## Crystals of four elements: maximum atomic spin moment and density of states near the Fermi level

The following table gives the calculated maximum atomic spin moment and density of states near the Fermi level for each of 7 crystals of four elements. All values were obtained with optB88-vdW in VASP. Before these calculations, the structures were relaxed with a different method, r2SCAN.

| crystal | structure | max. spin moment of an atom (μB) | DOS within 0.2 eV of the Fermi level (states/eV per atom) |
|---|---|---|---|
| SrMnAgAs2 | I-4m2 | 3.707 | 0.267 |
| SrMnNiAs2 | I-4m2 | 3.036 | 0.571 |
| ScRuBi2O6 | P4/mmm | 0.903 | 0.367 |
| Mn2GaAgTe4 | I-42m | 4.205 | 0.144 |
| SrMnAuAs2 | I-4m2 | 3.714 | 0.258 |
| HfNb2CrC4 | R3m | 1.981 | 0.402 |
| SrMnCuAs2 | I-4m2 | 3.462 | 0.377 |

A general tendency may be observed here: the larger the maximum atomic spin moment, the lower, as a rule, the density of states near the Fermi level. One exception is SrMnNiAs2. Its maximum atomic spin moment of 3.036 μB exceeds the 0.903 μB of ScRuBi2O6, while its density of states near the Fermi level, at 0.571 states/eV per atom, is higher than that of ScRuBi2O6, at 0.367 states/eV per atom. Among these crystals, Mn2GaAgTe4 has the largest maximum atomic spin moment and ScRuBi2O6 the smallest. The maximum atomic spin moment increases steadily along SrMnCuAs2 3.462 μB, SrMnAgAs2 3.707 μB, SrMnAuAs2 3.714 μB, where one element is replaced by the next one down its group.